Using MACE-MPA-0 in MACE, we calculated the elastic constant C11 and volume per atom of 12 crystals that contain gold, and the results are listed below. Mean atomic mass needs no calculation of the crystal. It is fixed by the formula.

| crystal | C11 (GPa) | volume per atom (Å³) | mean atomic mass (u) |
|---|---|---|---|
| Al2Cu2Ag2Au3 (P3m1) | 171 | 15.914 | 109.75 |
| V6AuSi (Pm-3) | 248 | 13.695 | 66.34 |
| CuAu2Sn (Heusler) | 91 | 18.213 | 144.05 |
| Co2AuSn (P4/mmm) | 210 | 14.717 | 108.39 |
| CoAuSn (I4/mmm) | 130 | 17.568 | 124.87 |
| In2AuSb (F-43m) | 55 | 25.118 | 137.09 |
| LiAu (CsCl type) | 51 | 15.385 | 101.95 |
| Fe6AuPt (P4/mmm) | 194 | 13.305 | 90.89 |
| Mn2GaAu (P4/mmm) | 80 | 15.175 | 94.14 |
| Zn4CdCoAu2 (R-3m) | 156 | 15.521 | 103.35 |
| Co3Au (Cu3Au type) | 252 | 12.682 | 93.44 |
| AlAuS2 (R-3m) | 106 | 19.903 | 72.02 |

Of all entries, Co3Au has the highest elastic constant C11 at 252 GPa, and LiAu has the lowest elastic constant C11 at 51 GPa. In most cases, the crystals with a higher elastic constant C11 show a smaller volume per atom.

Exceptions exist. Take AlAuS2: its elastic constant C11, 106 GPa, is higher than that of LiAu, 51 GPa. Yet its volume per atom, 19.903 Å³, is larger than that of LiAu, 15.385 Å³. On average, the elastic constant C11 is 187 GPa for the 4 crystals that contain cobalt, and 124 GPa for the others.